Each row below is one of 8 crystals that contain hafnium, with its elastic constant C44, elastic constant C13, Young's modulus and elastic constant C12 as calculated by UPET using PET-MAD-S 1.6.

| crystal | C44 (GPa) | C13 (GPa) | Young's modulus (GPa) | C12 (GPa) |
|---|---|---|---|---|
| ZrHf2C2N (I4mm) | 144 | 70 | 394 | 151 |
| HfTi3C4 (P4/mmm) | 161 | 98 | 417 | 129 |
| Sr2ZrHfO6 (P4/mmm) | 79 | 70 | 248 | 129 |
| HfTi5N6 (P-6m2) | 148 | 90 | 453 | 124 |
| HfSi4C5 (I-4) | 154 | 149 | 296 | 123 |
| Hf3Ge3N8 (R3) | 44 | 134 | 68 | 115 |
| ZrHfAl4C5 (R3m) | 136 | 65 | 332 | 107 |
| YZrHf2 (P-6m2) | 39 | 31 | 110 | 48 |

If you sort by Young's modulus, HfTi5N6 comes out on top with 453 GPa, while Hf3Ge3N8 sits at the bottom with 68 GPa. As a rule of thumb for this set, the higher the Young's modulus, the higher the elastic constant C44, with some exceptions. An example that goes the other way: the Young's modulus of ZrHf2C2N (394 GPa) is higher than that of HfSi4C5 (296 GPa), and still ZrHf2C2N has a lower elastic constant C44, 144 GPa compared with 154 GPa. If you split the table, the 4 crystals that contain carbon come to a mean Young's modulus of 360 GPa, compared with 220 GPa for the rest.